The data set covers 7 crystals that contain arsenic. For each of them it gives the estimated Vickers hardness, bulk modulus and Poisson's ratio, calculated with PBEsol using VASP 6.6.1.

\begin{tabular}{lrrrr}
\hline
crystal & structure & estimated Vickers hardness (GPa) & bulk modulus (GPa) & Poisson's ratio \\
\hline
In4Sb3As & P-43m & 3.1 & 46 & 0.30 \\
In3Sb2As & Imm2 & 3.4 & 46 & 0.29 \\
AlGaIn2Sb3As & Amm2 & 3.8 & 50 & 0.28 \\
Al5As2P3 & Imm2 & 6.5 & 80 & 0.27 \\
Al4SbAs3 & Cm & 5.4 & 66 & 0.27 \\
AlGaSbAs & I2\_12\_12\_1 & 5.2 & 61 & 0.26 \\
Ga4AsP3 & I-42m & 7.7 & 81 & 0.24 \\
\hline
\end{tabular}

Of all entries, Ga4AsP3 has the highest estimated Vickers hardness (7.7 GPa) and In4Sb3As the lowest (3.1 GPa). On the whole, estimated Vickers hardness follows bulk modulus: where the bulk modulus is higher, the estimated Vickers hardness tends to be higher. Averaged over the 3 crystals that contain indium, the estimated Vickers hardness is 3.4 GPa, against 6.2 GPa for the rest.